# Point defects in crystals that contain nitrogen and their calculated distance to the site's neighbours and gap between filled and empty levels

The table below gives distance to the site's neighbours and gap between filled and empty levels for 9 point defects in crystals that contain nitrogen. All values were obtained from HSE06 calculations carried out in the unnamed code.

| crystal | crystal structure | defect | mean distance to neighbours (Å) | gap between filled and empty levels (eV) |
|---|---|---|---|---|
| TaNO | P2_1/c | 12.5% P | 2.3554 | 2.17 |
| ScN | rock salt | Ca-doped, cell of 54 atoms | 2.3523 | 0.00 |
| SiN2 | Pa-3 | Bi-doped, cell of 48 atoms | 2.1767 | 0.86 |
| InN | zinc blende | 3.7% Zr | 2.0814 | 0.00 |
| Mg2PN3 | Cmc2_1 | Ag-doped, cell of 48 atoms | 2.2466 | 0.96 |
| BaCuN | C2/c | P-doped, cell of 36 atoms | 2.1500 | 0.71 |
| Mg3BN3 | P6_3/mmc | 16.7% Ge | 1.7558 | 1.23 |
| GaN | wurtzite | 4.17% Re | 2.0375 | 0.76 |
| Al4Ga2P3N3 | P3m1 | Sn-doped, cell of 48 atoms | 2.4215 | 0.00 |

Sorting the crystals by distance to the site's neighbours does not bring any clear order into their gaps between filled and empty levels.